### Crystals of space group C2 that contain nitrogen: transverse speed of sound, shear modulus, formation energy and Poisson's ratio

Listed below are 14 crystals of space group C2 that contain nitrogen with their transverse speed of sound, shear modulus, formation energy and Poisson's ratio, as computed with PET-MAD-S 1.6 in UPET 0.3.1.

<table>
<tr><th>crystal</th><th>transverse speed of sound (km/s)</th><th>shear modulus (GPa)</th><th>formation energy (eV/atom)</th><th>Poisson's ratio</th></tr>
<tr><td>Si3Ge3N8</td><td>5.292</td><td>133.1</td><td>-0.671</td><td>0.27</td></tr>
<tr><td>Nb2VCN2</td><td>5.181</td><td>197.7</td><td>-1.029</td><td>0.21</td></tr>
<tr><td>Sc3Ga2InN6</td><td>4.435</td><td>118.2</td><td>-1.121</td><td>0.27</td></tr>
<tr><td>TaNb2CN2</td><td>4.411</td><td>197.6</td><td>-1.096</td><td>0.20</td></tr>
<tr><td>Nb2WCN2</td><td>4.329</td><td>196.9</td><td>-0.829</td><td>0.21</td></tr>
<tr><td>SiGe3Sn2N8</td><td>3.912</td><td>89.2</td><td>-0.176</td><td>0.29</td></tr>
<tr><td>Ta2Nb2P3N</td><td>3.729</td><td>129.0</td><td>-0.912</td><td>0.24</td></tr>
<tr><td>HfTiN2</td><td>3.729</td><td>137.7</td><td>-1.941</td><td>0.25</td></tr>
<tr><td>Ga3In2N5</td><td>3.559</td><td>82.9</td><td>-0.422</td><td>0.29</td></tr>
<tr><td>ScAlGa2In4N8</td><td>3.432</td><td>70.2</td><td>-0.619</td><td>0.30</td></tr>
<tr><td>Ge3Sn3N8</td><td>3.335</td><td>69.3</td><td>0.067</td><td>0.29</td></tr>
<tr><td>Ga3In2As2N3</td><td>2.995</td><td>55.4</td><td>-0.262</td><td>0.28</td></tr>
<tr><td>Hf3Ge3N8</td><td>2.639</td><td>57.6</td><td>-0.907</td><td>0.33</td></tr>
<tr><td>AlIn4As3N2</td><td>2.631</td><td>40.5</td><td>-0.303</td><td>0.29</td></tr>
</table>

The highest and lowest values of the transverse speed of sound are those of Si3Ge3N8 (5.292 km/s) and AlIn4As3N2 (2.631 km/s). The shear modulus and the transverse speed of sound tend to increase together across the table. Although TaNb2CN2 has a higher shear modulus than Si3Ge3N8 (197.6 GPa and 133.1 GPa), its transverse speed of sound of 4.411 km/s is lower than the 5.292 km/s of Si3Ge3N8. Averaged over the 3 crystals that contain carbon, the transverse speed of sound is 4.640 km/s. Over the other crystals it is 3.608 km/s.